## Results for crystals that contain copper: transverse speed of sound and Young's modulus

For 16 crystals that contain copper, I calculated the transverse speed of sound and Young's modulus with SevenNet-0 as implemented in SevenNet 0.13.0. The results are collected in the following table.

| crystal | structure | transverse speed of sound (km/s) | Young's modulus (GPa) |
|---|---|---|---|
| Cu7HgTe2S6 | P3m1 | 1.3 | 26 |
| Cu5Au5Sn2 | P2 | 0.9 | 30 |
| In5Ni4Cu | P4/m | 1.2 | 38 |
| Zn2AlCuTe4 | Aem2 | 1.8 | 44 |
| BaCuAgO2 | C2/c | 1.9 | 60 |
| InCu4Au | F-43m | 1.4 | 64 |
| AlCuO2 | P3m1 | 2.4 | 70 |
| Ga3CoCu | P3m1 | 1.9 | 73 |
| AlCuPd2 | Pmma | 1.8 | 78 |
| LiCuPd | Imma | 2.2 | 83 |
| TiAl2Cu | P4/mmm | 2.9 | 107 |
| Co3Cu5 | P2/m | 2.3 | 127 |
| AlCoCu2 | P-3m1 | 2.6 | 130 |
| ScAlCu2O4 | P-3m1 | 3.3 | 134 |
| AlGaCu2O4 | P-3m1 | 3.2 | 153 |
| NbCuO3 | R-3c | 3.1 | 153 |

- The transverse speed of sound ranges from 0.9 km/s for Cu5Au5Sn2 to 3.3 km/s for ScAlCu2O4.
- The Young's modulus and the transverse speed of sound mostly rise together in this table: a higher Young's modulus usually goes with a higher transverse speed of sound.
- The tendency does not hold for AlCuPd2 and BaCuAgO2. The Young's modulus of AlCuPd2 is higher (78 GPa, against 60 GPa for BaCuAgO2). Its transverse speed of sound is lower (1.8 km/s, against 1.9 km/s).